## Extinction coefficient at 589 nm and onset of strong absorption of crystals of three elements, as calculated

The table below lists 6 crystals of three elements with their extinction coefficient at 589 nm and onset of strong absorption. All of these values come from r2SCAN+rVV10 calculations run in VASP 6.6.1. One thing to keep in mind is that the structures were relaxed with HSE06 before these calculations were done.

| crystal | structure | extinction coefficient at 589 nm | onset of absorption above 10 per μm (eV) |
|---|---|---|---|
| Mg2AsP7 | P1 | 0.3 | 2.385 |
| CaHF | half-Heusler | 0.0 | 5.465 |
| Ca4H7F | P-43m | 0.1 | 4.215 |
| MgAs2P2 | P2_1/c | 0.5 | 2.124 |
| MgAs3P | Pc | 0.5 | 1.969 |
| Ca4H3F5 | P-43m | 0.0 | 5.660 |

The 3 crystals that contain calcium have a mean extinction coefficient at 589 nm of 0.0. For the rest, the mean is 0.4. The onset of strong absorption and the extinction coefficient at 589 nm mostly pull in opposite directions here. Where the onset of strong absorption is higher, the extinction coefficient at 589 nm is usually lower.